Table of bulk modulus, elastic constant C44 and formation energy for crystals that contain niobium

Using MACE-MPA-0 in MACE, we calculate the bulk modulus, elastic constant C44 and formation energy for each of 16 crystals that contain niobium. The table shows the values.

| crystal | structure | bulk modulus (GPa) | C44 (GPa) | formation energy (eV/atom) |
|---|---|---|---|---|
| KNbSO2 | P4mm | 63.6 | 26.0 | -2.04 |
| Nb2Hg | P6_3/mmc | 161.5 | 33.3 | 0.24 |
| ZrNbN | P3m1 | 174.8 | 38.2 | -1.03 |
| NbPO5 | P4/nmm | 92.7 | 38.5 | -2.60 |
| HfNbPb2O6 | P4/mmm | 165.0 | 39.4 | -2.39 |
| Na2Li2Ta3NbO12 | R3 | 101.1 | 55.7 | -2.77 |
| Sr3NbAlO7 | I4mm | 107.8 | 65.3 | -3.02 |
| TaNbW3 | I4mm | 307.4 | 85.7 | -0.09 |
| TaNb2Ru9 | P-3m1 | 254.0 | 93.5 | -0.14 |
| ZrNbSnO6 | P3m1 | 143.2 | 95.3 | -2.52 |
| NbAl2Ru3 | P4/mmm | 215.7 | 104.0 | -0.60 |
| ErNbO2 | R-3m | 260.1 | 131.3 | -2.32 |
| ZrNb2VN4 | P3m1 | 292.0 | 136.7 | -1.19 |
| TaNbAsP | P3m1 | 184.4 | 142.0 | -0.75 |
| TaNb2MoP4 | P-6m2 | 208.5 | 157.3 | -0.88 |
| HfTi4Nb2N7 | R3m | 270.5 | 168.8 | -1.55 |

We see bulk modulus and elastic constant C44 move together in most rows: a crystal with a higher bulk modulus usually has a higher elastic constant C44. The tendency does not hold for TaNbW3 and TaNbAsP. Although TaNbW3 has the higher bulk modulus of the two, 307.4 GPa against 184.4 GPa, its elastic constant C44 of 85.7 GPa is lower than the 142.0 GPa of TaNbAsP. HfTi4Nb2N7 has the highest elastic constant C44 in the table, 168.8 GPa, and KNbSO2 has the lowest elastic constant C44, 26.0 GPa. Averaged over the 7 crystals that contain oxygen, the elastic constant C44 is 64.5 GPa, against 106.6 GPa for the remaining crystals.